### Single layers that contain selenium: calculated mean nearest-neighbour distance and band gap

For 15 single layers that contain selenium, we calculated the mean nearest-neighbour distance and band gap with LDA, using CP2K 2026.2, and the results are collected in the table below.

\begin{tabular}{lrr}
\hline
crystal & mean nearest-neighbour distance (Å) & band gap (eV) \\
\hline
Al5GaSe4S2 & 2.3559 & 2.019 \\
Mo2Te2SeS & 2.5185 & 1.181 \\
Mo3Te3Se2S & 2.5249 & 1.353 \\
CdMoSeO6 & 1.8128 & 3.119 \\
GeBi2Te3Se & 2.9546 & 0.212 \\
GaSbSe3 & 2.6523 & 0.360 \\
B4SeC2S & 1.7014 & 0.793 \\
Mo4Te4Se3S & 2.5378 & 1.297 \\
AlGa2In3Se3S3 & 2.4623 & 2.065 \\
Sn3TeSeS4 & 2.5956 & 0.911 \\
SnPbSe3 & 2.7332 & 0.000 \\
Mo3Te3SeS2 & 2.5147 & 1.193 \\
Ga3SeS2 & 2.3341 & 2.167 \\
ZrSnSe2S2 & 2.5863 & 0.000 \\
Ti3SnSe8 & 2.5442 & 0.000 \\
\hline
\end{tabular}

The mean nearest-neighbour distance ranges from 1.7014 Å for B4SeC2S up to 2.9546 Å for GeBi2Te3Se. As a rule, though not without exceptions, a larger mean nearest-neighbour distance goes along with a smaller band gap in this set. Compare Mo3Te3Se2S with B4SeC2S. The mean nearest-neighbour distance is larger for Mo3Te3Se2S (2.5249 Å against 1.7014 Å), but the band gap of Mo3Te3Se2S is larger (1.353 eV against 0.793 eV).